We calculated the gap between filled and empty levels and maximum atomic spin moment of 12 point defects in crystals that contain iodine with HSE06@PBE, using GPAW 26.7.0, and list them in the table. The geometries were taken from an earlier relaxation with PBE+D3(BJ), a method different from the one used here.

| crystal | crystal structure | defect | gap between filled and empty levels (eV) | max. spin moment of an atom (μB) |
|---|---|---|---|---|
| CdHgI2Br2 | P-4m2 | Te-doped, cell of 24 atoms | 1.09 | 0.342 |
| HgIBr | P-4m2 | 25% Te | 0.70 | 0.317 |
| PbI2 | CdI2 type | Ga-doped, −0.75% biaxial strain in the (0001) plane, cell of 27 atoms | 0.56 | 0.235 |
| CdHg3I8 | P-42m | I vacancy (next to 1 Cd and 1 Hg), cell of 23 atoms | 0.87 | 0.218 |
| SnPb2I4Br2 | P3m1 | Te-doped, cell of 36 atoms | 0.15 | 0.202 |
| LiAuI4 | P2_1/c | I vacancy (2-fold site), cell of 23 atoms | 0.54 | 0.185 |
| MgPb3I8 | P2/m | H interstitial, cell of 25 atoms | 1.35 | 0.167 |
| SbI3Cl8 | P-1 | 16.7% Se | 0.71 | 0.158 |
| PI3 | R-3 | F interstitial, cell of 33 atoms | 0.91 | 0.122 |
| MgPbI4 | P-3m1 | I vacancy (next to 3 Pb), cell of 23 atoms | 0.60 | 0.095 |
| Pb2I3Br | P3m1 | Br vacancy, cell of 23 atoms | 0.60 | 0.075 |
| Pb2I3Cl | P3m1 | H interstitial, cell of 37 atoms | 0.47 | 0.069 |

The largest gap between filled and empty levels belongs to the H interstitial in MgPb3I8 (1.35 eV) and the smallest to Te-doped SnPb2I4Br2 (0.15 eV). In this table, the gap between filled and empty levels and the maximum atomic spin moment show no clear relation to each other. For HgIBr with 25% Te and SbI3Cl8 with 16.7% Se, the gaps between filled and empty levels nearly agree at 0.70 eV and 0.71 eV, while the maximum atomic spin moments, 0.317 μB and 0.158 μB, are clearly apart.